Record of density of states near the Fermi level and Fermi velocity for crystals of two elements

Runs in Quantum ESPRESSO with PW91 gave the density of states near the Fermi level and Fermi velocity of the 9 crystals of two elements listed in the table. Structures used here came from an earlier relaxation with PBE. Mean atomic masses were taken from the formulas, not from the calculations.

| crystal | DOS within 0.2 eV of the Fermi level (states/eV per atom) | mean Fermi velocity (×10⁵ m/s) | mean atomic mass (u) |
|---|---|---|---|
| Al2Ni (Immm) | 0.263 | 7.799 | 38 |
| NbN (NiAs type) | 0.205 | 4.501 | 53 |
| InSi (I-4m2) | 0.510 | 9.963 | 71 |
| InSi (zinc blende) | 0.711 | 6.630 | 71 |
| InSi (rock salt) | 0.506 | 12.019 | 71 |
| HfN (rock salt) | 0.312 | 10.643 | 96 |
| Nb3W (Fm-3m) | 1.093 | 5.722 | 116 |
| MgPb (P4/mmm) | 0.449 | 11.914 | 116 |
| ZrIr3 (Cu3Au type) | 0.716 | 5.020 | 167 |

Of the crystals in the table, InSi (rock salt) had the highest Fermi velocity (12.019 ×10⁵ m/s) and NbN the lowest Fermi velocity (4.501 ×10⁵ m/s). In this table, knowing the Fermi velocity of a crystal said little about its density of states near the Fermi level.